## A table of crystals of space group I-4m2 with their bulk modulus, minimum optical phonon frequency, transverse speed of sound and mean nearest-neighbour distance

The table below lists the bulk modulus, minimum optical phonon frequency, transverse speed of sound and mean nearest-neighbour distance of 13 crystals of space group I-4m2, as calculated with PET-OMat-S in UPET.

```
crystal     bulk modulus (GPa)  min. optical phonon at Γ (cm⁻¹)  transverse speed of sound (km/s)  mean nearest-neighbour distance (Å)
GaIn2Bi3                  32.5                               25                             1.492                               2.8951
Mg2HgSe2S                 46.7                               35                             1.917                               2.5620
Mg5TeSe4                  41.9                               42                             2.092                               2.6263
In5As2N3                  79.5                               37                             2.124                               2.3205
Zn2CdSe2S                 54.4                               50                             2.195                               2.4724
In5As4N                   55.7                               40                             2.207                               2.5513
Ga2InSbP2                 56.3                               61                             2.656                               2.5031
Al2CuAsSe2                65.1                               66                             2.726                               2.4440
GaIn2P3                   62.9                               65                             2.832                               2.4925
CoNi2Pd                  171.9                              156                             2.869                               2.5682
Be4CdSe5                  65.5                               50                             2.894                               2.2969
HfFePdSi2                176.3                              101                             2.919                               2.4475
SiGe9                     58.2                               62                             3.031                               2.4771
```

- Among these crystals, HfFePdSi2 has the highest bulk modulus and GaIn2Bi3 the lowest.
- A higher transverse speed of sound is generally accompanied by a higher bulk modulus in this table.
- One exception is SiGe9. Its transverse speed of sound of 3.031 km/s exceeds the 2.124 km/s of In5As2N3, while its bulk modulus, at 58.2 GPa, is lower than that of In5As2N3, at 79.5 GPa.
- The crystals Be4CdSe5 and HfFePdSi2 have nearly the same transverse speed of sound (2.894 km/s and 2.919 km/s) but clearly different bulk moduli (65.5 GPa and 176.3 GPa).